## Calculated band gap, effective electron mass and formation energy for crystals that contain chlorine

For 16 crystals that contain chlorine, the band gap, effective electron mass and formation energy were calculated with PBEsol, using GPAW. The results are collected in the table that follows. The column for mean atomic mass stands apart from the others, since it is obtained from the formula alone.

| crystal | structure | mean atomic mass (u) | band gap (eV) | electron mass (mₑ) | formation energy (eV/atom) |
|---|---|---|---|---|---|
| Cs2SiCl2F4 | I4/mmm | 48.98 | 5.4 | 0.5 | −2.66 |
| LaYCl6 | P-6 | 55.06 | 4.0 | 2.5 | −2.44 |
| CsRbCa2Cl6 | P4/mmm | 51.12 | 5.1 | 0.4 | −2.33 |
| Cs2Ca2BrCl5 | Cmmm | 60.31 | 5.0 | 0.4 | −2.32 |
| Ca3AsCl3 | Pm-3m | 43.07 | 1.7 | 0.4 | −2.05 |
| Cs3MgCl5 | I4/mcm | 66.70 | 4.5 | 0.4 | −2.03 |
| Cs5Br4Cl | I4/m | 101.96 | 4.4 | 0.4 | −1.93 |
| Cs3ZnCl5 | I4/mcm | 71.26 | 4.4 | 0.4 | −1.83 |
| Cs3KI2Cl2 | I4/mmm | 95.32 | 4.1 | 0.4 | −1.80 |
| Cs3CdCl5 | I4/mcm | 76.49 | 3.5 | 0.5 | −1.77 |
| BaPbCl6 | R-3m | 69.65 | 0.4 | 0.2 | −1.39 |
| Na2InH4ClO4 | P4/nmm | 22.02 | 3.4 | 0.5 | −1.38 |
| Li2AuCl3 | P-3m1 | 52.87 | 1.4 | 0.5 | −1.15 |
| RbAgCl2 | P-3m1 | 66.06 | 2.4 | 0.3 | −1.14 |
| Ag4Cl3F | P4/mmm | 69.60 | 0.5 | 0.3 | −0.52 |
| Cu4BrCl3 | P3m1 | 55.05 | 0.5 | 0.2 | −0.39 |

- Of all the entries, Cs2SiCl2F4 shows the largest band gap and BaPbCl6 the smallest: 5.4 eV against 0.4 eV.
- Crystals with a higher formation energy tend, on the whole, to have a smaller band gap.
- The tendency does not hold everywhere. For Cs3MgCl5, the formation energy is −2.03 eV/atom, above the −2.44 eV/atom of LaYCl6, but the band gap of Cs3MgCl5, 4.5 eV, is larger than that of LaYCl6, 4.0 eV.
- Averaged over the 8 crystals that contain caesium, the band gap is 4.5 eV. For the remainder, the average is 1.8 eV.
- Ca3AsCl3 and Cs3MgCl5 have nearly the same formation energy, −2.05 eV/atom and −2.03 eV/atom, but clearly different band gaps: 1.7 eV and 4.5 eV.

It is worth bearing in mind that PBEsol tends to underestimate band gaps relative to measurement. Not every crystal in this list is known to be obtainable, and calculations of this sort cannot decide the question. A few exist only on paper.